Elemental crystals and their calculated Drude plasma energy and volume per atom

Calculated values of the Drude plasma energy and volume per atom for 9 elemental crystals are summarized below. The calculations used rVV10 as implemented in VASP 6.6.1.

| crystal | structure | Drude plasma energy (eV) | volume per atom (Å³) |
|---|---|---|---|
| Na | bcc | 6.18 | 34.74 |
| Li | fcc | 6.69 | 19.61 |
| Au | fcc | 8.58 | 18.67 |
| W | bcc | 7.24 | 16.53 |
| Re | fcc | 9.09 | 15.42 |
| Ir | fcc | 10.01 | 15.06 |
| Tc | fcc | 10.04 | 14.88 |
| Rh | fcc | 9.58 | 14.46 |
| Fe | fcc | 7.51 | 10.73 |

- The volume per atom and the Drude plasma energy broadly move in opposite directions: a larger volume per atom usually goes with a lower Drude plasma energy.
- Compared with Fe, Ir has a larger volume per atom (15.06 Å³ versus 10.73 Å³) but a Drude plasma energy that is higher (10.01 eV versus 7.51 eV), contrary to the general tendency.
- The highest Drude plasma energy in the table belongs to Tc (10.04 eV), and the lowest to Na (6.18 eV).